# Results for point defects in crystals that contain potassium, maximum atomic spin moment and gap between filled and empty levels

Here are the calculated maximum atomic spin moment and gap between filled and empty levels for 11 point defects in crystals that contain potassium, obtained with HSE06 in VASP. Structure relaxation was done earlier, with PBE.

<table>
<tr><th>crystal</th><th>crystal structure</th><th>defect</th><th>max. spin moment of an atom (μB)</th><th>gap between filled and empty levels (eV)</th></tr>
<tr><td>K2NaCl3</td><td>P-3m1</td><td>Cl vacancy (next to 3 K and 3 Na), −1.2% biaxial strain in the (0001) plane, cell of 23 atoms</td><td>0.0</td><td>0.473</td></tr>
<tr><td>KMnF3</td><td>cubic perovskite</td><td>25% Cu</td><td>4.6</td><td>0.000</td></tr>
<tr><td>KMgF3</td><td>cubic perovskite</td><td>Bi-doped, cell of 35 atoms</td><td>0.5</td><td>0.869</td></tr>
<tr><td>K2SnAs2S6</td><td>P-3</td><td>K vacancy, cell of 32 atoms</td><td>0.0</td><td>0.000</td></tr>
<tr><td>K2NaInP2</td><td>C2/c</td><td>Mg-doped, cell of 24 atoms</td><td>0.1</td><td>0.000</td></tr>
<tr><td>K2AgBi</td><td>Cmcm</td><td>12.5% Ge</td><td>0.2</td><td>0.788</td></tr>
<tr><td>RbKAl2Ge2O8</td><td>P3</td><td>12.5% H</td><td>0.3</td><td>1.296</td></tr>
<tr><td>KBr</td><td>R-3m</td><td>Te-doped, −2.4% biaxial strain in the (111) plane, cell of 32 atoms</td><td>0.5</td><td>1.287</td></tr>
<tr><td>KNaLi2Se2</td><td>P4mm</td><td>12.5% P, +1% biaxial strain in the (001) plane</td><td>0.3</td><td>0.000</td></tr>
<tr><td>KNiF3</td><td>cubic perovskite</td><td>16.7% O</td><td>1.9</td><td>0.785</td></tr>
<tr><td>K2Sn2O3</td><td>R-3m</td><td>Bi-doped, cell of 28 atoms</td><td>0.3</td><td>0.000</td></tr>
</table>

I see no clear link between the gap between filled and empty levels and the maximum atomic spin moment here. For the 3 crystals that contain sodium, the gap between filled and empty levels averages 0.158 eV. The remaining crystals average 0.628 eV.